## Computed values of density and volume per atom for crystals of four elements

VASP calculations with PBEsol provided the density and volume per atom of the 8 crystals of four elements in the table. The mean atomic mass given in the table derives from the formula alone.

| crystal | structure | density (g/cm³) | mean atomic mass (u) | volume per atom (Å³) |
|---|---|---|---|---|
| LaBiS2O | P4/nmm | 6.38 | 86 | 22.3 |
| Ba5Sr3Ti8O24 | P2 | 5.77 | 43 | 12.3 |
| Al8B4P9N3 | P1 | 2.69 | 24 | 14.9 |
| BH12C3N | R3m | 0.90 | 4 | 7.9 |
| Ba3Sr5Ti8O24 | P2 | 5.54 | 40 | 12.1 |
| Cs8Sn3Pb5Br24 | P1 | 4.60 | 109 | 39.5 |
| Rb2LiInF6 | Fm-3m | 4.60 | 41 | 14.7 |
| BaSrTi2O6 | P-1 | 5.65 | 42 | 12.2 |

A higher mean atomic mass tends to accompany a larger volume per atom, though not in every case. BaSrTi2O6 and Al8B4P9N3 are one exception. BaSrTi2O6 has the higher mean atomic mass of the two, 42 u compared with 24 u, while its volume per atom, 12.2 Å³, is smaller than that of Al8B4P9N3, 14.9 Å³. Of the crystals listed, Cs8Sn3Pb5Br24 has the largest volume per atom (39.5 Å³) and BH12C3N the smallest (7.9 Å³).